**Crystals that contain fluorine: minimum direct gaps**

Below are minimum direct gaps for 13 crystals that contain fluorine. These are calculated values, obtained with HSE06@PBE in GPAW. All structures had first been relaxed using LDA. The mean atomic mass needs no calculation. It is fixed by the formula.

\begin{tabular}{lrrr}
\hline
crystal & structure & mean atomic mass (u) & minimum direct gap (eV) \\
\hline
PbClF & half-Heusler & 87 & 5.11 \\
BaCdAsF & P4/nmm & 86 & 1.65 \\
Os2P2NF & Pc & 79 & 1.15 \\
CsTlF3 & Fm-3m & 79 & 3.33 \\
AgBiF4 & R-3m & 65 & 4.25 \\
Cd2HgF6 & Immm & 60 & 4.08 \\
NaTlF4 & R-3m & 51 & 5.46 \\
LiBiF4 & R-3m & 49 & 5.86 \\
BaCaCl2F2 & P4mm & 48 & 6.51 \\
SrClF & P4/nmm & 47 & 7.28 \\
CsSbF6 & R-3 & 46 & 7.88 \\
SiPbF6 & R-3 & 44 & 7.38 \\
CsAsF6 & R-3 & 40 & 8.28 \\
\hline
\end{tabular}

The largest minimum direct gap is found for CsAsF6, with 8.28 eV. The smallest is found for Os2P2NF, with 1.15 eV. A higher mean atomic mass tends to go with a smaller minimum direct gap. This is a tendency, not a strict rule. The tendency does not hold for PbClF and Os2P2NF. Here PbClF has the higher mean atomic mass, 87 u against 79 u, but a larger minimum direct gap, 5.11 eV against 1.15 eV.